## A look at crystals that contain scandium through their volume per atom and elastic constant C11

What follows is a table of 14 crystals that contain scandium. For each, the volume per atom and elastic constant C11 come from calculations with MACE-MPA-0+D3(BJ), carried out in MACE.

```
crystal,structure,volume per atom (Å³),C11 (GPa)
ScGaIn2Sb4,P3m1,33.191,61.72
ScAlSe3,P3m1,24.078,93.39
ScBiSeO2,I4mm,16.450,164.10
Ca2ScBiO6,R-3,13.421,251.50
Y2Sc4InN7,I4mm,12.462,380.18
Sc2GaInO6,P-3m1,12.355,230.36
LuSc2AlO6,P-6m2,11.929,258.60
ScAlGa2N4,P-42m,11.818,248.38
ScTiTaO6,P4_2nm,11.493,258.79
Sc4GaN5,R-3m,10.818,433.65
ScAlInN3,P3m1,10.726,400.47
YSc2Al2N5,R3m,10.641,406.84
YScAl2N4,R-3m,10.433,412.96
LaScAl2O6,P4/mmm,10.153,345.03
```

- The largest volume per atom belongs to ScGaIn2Sb4 (33.191 Å³), while LaScAl2O6 has the smallest (10.153 Å³).
- On the whole, the volume per atom and the elastic constant C11 move in opposite directions: where the volume per atom is larger, the elastic constant C11 is usually lower.
- The tendency does not hold everywhere. Compared with LaScAl2O6, Sc4GaN5 has a larger volume per atom (10.818 Å³ against 10.153 Å³) but a higher elastic constant C11 (433.65 GPa against 345.03 GPa).
- The tendency does not hold for Y2Sc4InN7 and ScAlGa2N4 either. Here Y2Sc4InN7 is the crystal with the larger volume per atom, 12.462 Å³ as opposed to 11.818 Å³, while its elastic constant C11 (380.18 GPa) is higher than that of ScAlGa2N4 (248.38 GPa).
- Y2Sc4InN7 and Sc2GaInO6 are a near match in volume per atom (12.462 Å³ and 12.355 Å³) but not in elastic constant C11, which is 380.18 GPa for Y2Sc4InN7 and 230.36 GPa for Sc2GaInO6.